Listed here are minimum optical phonon frequency, mean nearest-neighbour distance and maximum zone-centre phonon frequency without LO shift for 10 crystals that contain oxygen. They were obtained from calculations with the unnamed code at the PBE+U+D3(BJ)-ATM level.

| crystal | structure | min. optical phonon at Γ (cm⁻¹) | mean nearest-neighbour distance (Å) | max. phonon at Γ, no LO shift (cm⁻¹) |
|---|---|---|---|---|
| V2O5 | Pmmn | 65.7 | 1.70 | 1030.47 |
| ZrGeO4 | P4/nbm | 137.8 | 1.87 | 768.22 |
| ScAlCu2O4 | P-3m1 | 51.2 | 1.91 | 743.09 |
| ScInCu2O4 | P-3m1 | 37.9 | 1.93 | 706.75 |
| BaSc2TiO6 | R32 | -272.4 | 1.98 | 742.54 |
| BaSc2SnO6 | R32 | -168.7 | 2.06 | 722.29 |
| BaSc2HfO6 | R32 | -204.8 | 2.06 | 715.80 |
| BaSc2ZrO6 | R32 | -228.1 | 2.06 | 716.25 |
| ZnSn3O4 | I4mm | 79.5 | 2.10 | 553.31 |
| MgZnO2 | R-3m | 164.7 | 2.12 | 538.09 |

The mean nearest-neighbour distance ranges from 1.70 Å for V2O5 to 2.12 Å for MgZnO2. Crystals with a higher maximum zone-centre phonon frequency without LO shift tend to have a smaller mean nearest-neighbour distance, though not in every case. A counterexample is BaSc2SnO6 against ScInCu2O4: its maximum zone-centre phonon frequency without LO shift is higher (722.29 cm⁻¹ against 706.75 cm⁻¹), but its mean nearest-neighbour distance of 2.06 Å is larger than the 1.93 Å of ScInCu2O4.

Where the table lists a negative phonon frequency, that frequency is imaginary, and the corresponding structure is not stable in this form.